Values of minimum direct gap, electron affinity and ionisation energy in sheets that contain antimony

For 11 sheets that contain antimony, the table reports the minimum direct gap, electron affinity and ionisation energy as calculated with r2SCAN+D3(BJ) in VASP 6.6.1.

```
crystal,form,minimum direct gap (eV),electron affinity (eV),ionisation energy (eV)
SbBr3,3 layers,3.0,3.911,6.909
BiSbI6,3 layers,2.3,3.988,6.285
InSb2S4Cl,2 layers,1.9,4.258,6.109
BiSb3Se6,single layer,1.1,4.836,5.690
Sb2TeSe2,"turned 180°, Se over Se",1.0,4.578,5.487
Bi2Sb4Te3Se6,2 layers,0.8,4.663,5.477
Sb2Se3,3 layers,0.4,4.880,5.257
Bi2Sb4Te9,single layer,1.1,4.259,5.228
GaSbTeSe2,2 layers,0.8,4.698,5.169
BiSb3Te6,2 layers,0.7,4.267,4.942
Sb2Te3,3 layers,0.5,4.249,4.734
```

No crystal here exceeds SbBr3 in minimum direct gap (3.0 eV), and none falls below Sb2Se3 (0.4 eV). A higher ionisation energy generally goes along with a larger minimum direct gap in this table, although the trend is not strict. Against the trend, the minimum direct gap of Bi2Sb4Te3Se6 is smaller than that of Bi2Sb4Te9, 0.8 eV against 1.1 eV, although its ionisation energy is higher, 5.477 eV against 5.228 eV.